Band gap, surface energy and mean nearest-neighbour distance in a set of films with (100) faces that contain selenium

This table reports calculated band gap, surface energy and mean nearest-neighbour distance for 17 films with (100) faces that contain selenium. The calculations were made with PBEsol in GPAW.

```
crystal	crystal structure	film	band gap (eV)	surface energy (J/m²)	mean nearest-neighbour distance (Å)
NaCuSe(100)	P4/nmm	6.0 Å	0.354	0.43	2.5337
Zn2CdSeS2(100)	I-4m2	5.9 Å	1.839	0.49	2.3464
Cu2GeSe3(100)	Imm2	6.0 Å	0.000	0.39	2.3519
Pb6TeSe2S3(100)	C2/m	6.4 Å	0.000	0.56	2.7197
Zn5Te4Se(100)	Imm2	8.5 Å	1.843	0.34	2.5134
BaSeS3(100)	P2_1/m	21.7 Å	0.983	0.32	2.4019
Pb2SeS(100)	Pmn2_1	8.6 Å	0.986	0.33	2.7813
RbLiSe(100)	P4/nmm	6.8 Å	1.857	0.39	2.8042
Sc2GeTe2Se2(100)	Imm2	5.6 Å	0.533	0.22	2.6076
Sn2TeSe(100)	C2/m	7.1 Å	0.000	0.41	2.8646
SnPb2Se3(100)	I4/mmm	6.4 Å	0.000	0.53	2.9293
TiSe(100)	Pnma	12.8 Å	0.000	1.75	2.5365
PdSeS(100)	Pca2_1	8.7 Å	0.000	0.62	2.2710
Ti2SeS(100)	Imm2	8.2 Å	0.000	1.66	2.4563
CuSe2(100)	Pnnm	7.5 Å	0.000	0.58	2.3685
TeSe5(100)	C2	5.3 Å	0.440	0.27	2.5517
Cd2TeSe(100)	P4/nmm	6.2 Å	0.000	0.56	2.7158
```

Where one crystal has a larger band gap than another, its surface energy is in most cases lower. The tendency does not hold for RbLiSe(100) and Sc2GeTe2Se2(100). The band gap is 1.857 eV for RbLiSe(100) and 0.533 eV for Sc2GeTe2Se2(100), so it is larger for RbLiSe(100), whereas the surface energy of RbLiSe(100) (0.39 J/m²) is higher than that of Sc2GeTe2Se2(100) (0.22 J/m²). Zn2CdSeS2(100) and TeSe5(100) form another exception. In my results the band gap of Zn2CdSeS2(100) is 1.839 eV and that of TeSe5(100) is 0.440 eV, making it the larger band gap of the two. The surface energy of Zn2CdSeS2(100), however, is 0.49 J/m², which is higher than the 0.27 J/m² found for TeSe5(100). Among these crystals, the surface energy reaches its maximum of 1.75 J/m² for TiSe(100) and its minimum of 0.22 J/m² for Sc2GeTe2Se2(100).